## Crystals that contain oxygen and their calculated band gaps

In the table below are the band gaps of 18 crystals that contain oxygen. These values were not taken from elsewhere but calculated by us with PBE in Quantum ESPRESSO. The geometries entering these calculations come from an earlier relaxation with PBEsol. We list the mean atomic mass only for reference, since it follows from the chemical formula and not from the calculations.

```
crystal     structure  band gap (eV)  mean atomic mass (u)
Sr2CaRu3O9     P4/mmm          0.000                 44.17
BaSrCuO3         Imm2          0.000                 56.08
CsNaI2O8         R-3m          2.439                 44.81
Hf2SiSnO8       I-4m2          3.605                 52.65
SrTiO3         I4/mcm          2.000                 36.70
Cu7AgO4          R-3m          0.472                 51.39
ZrHfPb2O6        Amm2          2.253                 78.01
MgCd2O3          P3m1          0.294                 49.52
FeNiO2           C2/m          0.000                 36.63
ZrGeO4          P-4m2          1.117                 37.98
ZrHfTi2O8        C222          2.295                 41.12
Sr2NbBiO6      P4/mmm          0.000                 57.31
CdO         rock salt          0.000                 64.20
LiTaO3           Pnma          2.695                 47.18
YTaO4           I-4m2          2.656                 55.64
LaScAl2O6       I-42m          3.150                 33.38
HfSnO4         Pmn2_1          2.372                 60.20
TaNb2WO8          P-1          0.000                 56.55
```

Within this set, the mean atomic mass does not follow the band gap in any recognisable way.

It is worth recalling that PBE tends to give band gaps below the measured values.